The table below covers 19 films with (100) faces. Its columns give the ionisation energy and band gap. None of these values was measured. They come from HSE06 calculations in the unnamed plane-wave code.

```
crystal            crystal structure    film  ionisation energy (eV)  band gap (eV)
HfO2(100)                     P2_1/c   5.0 Å                     8.4            5.2
BiVO4(100)                  I4_1/amd   3.7 Å                     8.2            4.7
TeO2(100)                   P4_12_12   9.7 Å                     6.4            4.1
SrAlGaS4(100)                 P4/nbm  11.0 Å                     7.1            4.0
SrO2(100)                       Cmcm   7.7 Å                     5.1            3.9
Mg2ZnCd2S5(100)                 Imm2   4.0 Å                     6.8            3.6
Mg2ZnSe2S(100)                Cmc2_1   6.2 Å                     6.4            3.5
TaZn2N3(100)                  Cmc2_1   9.7 Å                     6.2            3.5
ZnAlNO(100)                   Pca2_1   5.5 Å                     6.0            3.3
Cu2SiS3(100)                  Cmc2_1  16.2 Å                     5.9            2.7
Bi2SO2(100)                     Pnnm   7.6 Å                     5.4            2.5
Ag2SiSe3(100)                 Cmc2_1   6.0 Å                     6.0            2.4
InAg2BS4(100)                    I-4   5.5 Å                     5.9            2.1
Mg2InCuS4(100)                 I-42m   5.6 Å                     5.5            2.1
Zn3Hg2Se5(100)                  Imm2   8.2 Å                     6.1            2.1
Cd3Hg2SeS4(100)                I-4m2   8.3 Å                     6.1            1.8
MgZn2Hg2Te5(100)               I-4m2   8.9 Å                     5.5            1.7
Sr2ZnCu2S2O2(100)             I4/mmm   6.0 Å                     4.5            1.6
GeSn4Te5(100)                     I4  14.7 Å                     4.5            0.9
```

The mean ionisation energy is 5.3 eV for the 3 crystals that contain copper. It is 6.3 eV for all the others. Compare the band gap with the ionisation energy. On the whole, a larger band gap comes with a higher ionisation energy. SrO2(100) and Zn3Hg2Se5(100) break the pattern. SrO2(100) has the larger band gap, at 3.9 eV against 2.1 eV. Its ionisation energy, 5.1 eV, is lower than the 6.1 eV of Zn3Hg2Se5(100).